## Summary of band gap, ionisation energy and electron affinity in sheets that contain oxygen

Below are 7 sheets that contain oxygen with their band gap, ionisation energy and electron affinity, all computed at the PBE0@PBE level using GPAW 26.7.0. The structures had been relaxed beforehand with r2SCAN+D3(BJ).

| crystal | form | band gap (eV) | ionisation energy (eV) | electron affinity (eV) |
|---|---|---|---|---|
| Ge2CO2 | 5 layers | 3.63 | 8.724 | 5.1 |
| BiClO | 2 layers | 4.34 | 8.523 | 4.2 |
| AgNO2 | single layer | 3.29 | 7.705 | 4.4 |
| AlHO2 | 2 layers | 6.69 | 7.298 | 0.6 |
| CaH2O2 | 2 layers | 6.07 | 6.637 | 0.6 |
| MgH2O2 | 2 layers | 5.69 | 6.216 | 0.5 |
| PbO | 3 layers | 3.92 | 5.930 | 2.0 |

On the whole, entries whose electron affinity is larger show a smaller band gap. AlHO2 runs against this trend: its electron affinity is larger than that of MgH2O2 (0.6 eV against 0.5 eV), yet its band gap, at 6.69 eV, is larger than the 5.69 eV of MgH2O2. Mean band gap: 6.15 eV for the 3 crystals that contain hydrogen, 3.79 eV for the others. Of all entries, AlHO2 has the largest band gap, at 6.69 eV, and AgNO2 the smallest, at 3.29 eV.